# Fermi velocity and net spin moment per atom of crystals of two elements, calculated values

For 10 crystals of two elements, the Fermi velocity and net spin moment per atom were computed with WC in FLEUR. The table shows them. Structure relaxation was done earlier, with r2SCAN.

| crystal | structure | mean Fermi velocity (×10⁵ m/s) | net moment per atom (μB) |
|---|---|---|---|
| MnAg3 | Cu3Au type | 5.764 | 1.07 |
| MnGa2 | P4/mmm | 4.214 | 0.48 |
| MnB2 | P6/mmm | 3.981 | 0.65 |
| MnPt3 | Cu3Au type | 3.915 | 1.05 |
| CoCu | NiAs type | 3.317 | 0.78 |
| Co2Ni | CdI2 type | 3.283 | 1.29 |
| Ag2Mo | Immm | 3.036 | 0.26 |
| VRh | CsCl type | 2.867 | 0.82 |
| Ni3Pt | Cu3Au type | 2.544 | 0.59 |
| NiO | CsCl type | 1.958 | 0.91 |

- Co2Ni has the largest net spin moment per atom in the table (1.29 μB). The smallest net spin moment per atom belongs to Ag2Mo (0.26 μB).
- The net spin moment per atom does not follow the Fermi velocity in any clear way in this set.
- For CoCu and Co2Ni, the Fermi velocity hardly differs (3.317 ×10⁵ m/s, 3.283 ×10⁵ m/s), while the net spin moment per atom does (0.78 μB, 1.29 μB).